### Tabulated estimated Vickers hardness and density of crystals that contain phosphorus

Calculations with PET-OMat-S+D3(BJ) in UPET 0.3.1 provided the estimated Vickers hardness and density of 14 crystals that contain phosphorus, which are listed in the table below.

| crystal | structure | estimated Vickers hardness (GPa) | density (g/cm³) |
|---|---|---|---|
| Al2GaIn3P6 | P3m1 | 5.64 | 3.97 |
| Ga4InAsP4 | I-4 | 6.39 | 4.54 |
| In2BAs2P | I-4m2 | 4.97 | 5.29 |
| In2AsP | P3m1 | 4.14 | 5.15 |
| Al4P3N | Amm2 | 7.50 | 2.57 |
| In2SbP | Pmn2_1 | 3.85 | 5.30 |
| Ga5Sb2AsP2 | P1 | 5.84 | 5.08 |
| Ga5SbAsP3 | P1 | 6.54 | 4.78 |
| Ga4In4Sb4As3P | P3m1 | 3.93 | 5.43 |
| AlGaIn3AsP4 | Cm | 5.31 | 4.48 |
| AlGa2In2AsP4 | Cm | 5.82 | 4.36 |
| BP | R-3m | 23.49 | 3.03 |
| Ga3InP4 | P-4m2 | 6.36 | 4.33 |
| AlGa4P5 | R3m | 7.57 | 3.79 |

Of all entries, BP shows the highest estimated Vickers hardness and In2SbP the lowest, with values of 23.49 GPa and 3.85 GPa. Crystals with a higher density tend to have a lower estimated Vickers hardness. The comparison of Ga5SbAsP3 with Al2GaIn3P6 departs from the trend: the density is 4.78 g/cm³ for Ga5SbAsP3 and 3.97 g/cm³ for Al2GaIn3P6, but the estimated Vickers hardness is 6.54 GPa and 5.64 GPa, so Ga5SbAsP3 has the higher value. The mean estimated Vickers hardness is 5.16 GPa among the 9 crystals that contain indium and 10.19 GPa among the others.

The calculations say nothing about whether these crystals can all be made. Some of them exist only on paper.